# Calculated density of states near the Fermi level and degree of spin polarisation near the Fermi level of crystals that contain cobalt

This table collects the density of states near the Fermi level and degree of spin polarisation near the Fermi level of 11 crystals that contain cobalt. Each value was calculated in SIESTA with WC. The geometries had been optimized with PBE prior to the calculations reported here.

```
crystal      structure  DOS within 0.2 eV of the Fermi level (states/eV per atom)  degree of spin polarisation (%)
CoNi3Pd2          Amm2                                                       1.38                             76.5
Zr3Co3Si2Ge      P-62m                                                       0.71                              7.1
CoAg           WC type                                                       1.13                             74.0
CoNiPdPt          Cmmm                                                       1.23                             62.9
FeCoB2          Pmn2_1                                                       0.58                             66.3
Hf2CoNi3Si4       C222                                                       0.56                              1.7
AlCoNi            P3m1                                                       1.05                             38.5
Na2CoNiAs2       P-4m2                                                       0.65                              0.9
CoAg2Ru        Heusler                                                       1.17                             69.7
Fe4CoNi2          R-3m                                                       1.14                             73.6
ZnCo         NiAs type                                                       1.07                             63.5
```

A crystal with a higher density of states near the Fermi level usually also has a higher degree of spin polarisation near the Fermi level, with some exceptions. The trend does not hold for CoNiPdPt and CoAg. Although the density of states near the Fermi level of CoNiPdPt is higher, at 1.23 states/eV per atom compared with 1.13 states/eV per atom, its degree of spin polarisation near the Fermi level is lower: 62.9 % against 74.0 %. A further exception is AlCoNi against FeCoB2: its density of states near the Fermi level is higher (1.05 states/eV per atom against 0.58 states/eV per atom), yet its degree of spin polarisation near the Fermi level is lower (38.5 % against 66.3 %). With 76.5 %, the degree of spin polarisation near the Fermi level of CoNi3Pd2 is the highest in the table. That of Na2CoNiAs2, 0.9 %, is the lowest.